## Maximum zone-centre phonon frequency without LO shift and mean nearest-neighbour distance of crystals of space group P4/nmm

For 16 crystals of space group P4/nmm, the maximum zone-centre phonon frequency without LO shift and mean nearest-neighbour distance were calculated with MACE-MPA-0 using MACE 0.3.16, and the results are collected in the table below.

```
crystal	max. phonon at Γ, no LO shift (cm⁻¹)	mean nearest-neighbour distance (Å)
DyTiSi	288.7	2.7757
NbMoC	606.7	2.1093
Li2CeP2	530.2	2.5004
CaClF	329.4	2.5691
HfTiC2	647.9	2.1838
NaCaSb	198.2	3.1206
PdRuGe	212.3	2.4644
ZrCoGe2	294.1	2.5728
NbCr2WN2	559.7	2.0655
Co2Ni	244.8	2.4808
LaNiIrAs2	206.2	2.6266
TaPtGe	214.5	2.5815
KCeTiO4	831.8	2.0958
AlAuTeSe	269.5	2.6350
TiVAs	206.3	2.5849
ZrSiS	330.3	2.6182
```

The maximum zone-centre phonon frequency without LO shift and the mean nearest-neighbour distance broadly move in opposite directions: entries whose maximum zone-centre phonon frequency without LO shift is higher mostly have a mean nearest-neighbour distance that is smaller. An exception is ZrSiS compared with PdRuGe: although the maximum zone-centre phonon frequency without LO shift of ZrSiS is higher (330.3 cm⁻¹ against 212.3 cm⁻¹), its mean nearest-neighbour distance is larger (2.6182 Å against 2.4644 Å).

Calculations of this kind do not show whether all of these crystals can be made, and some exist only on paper.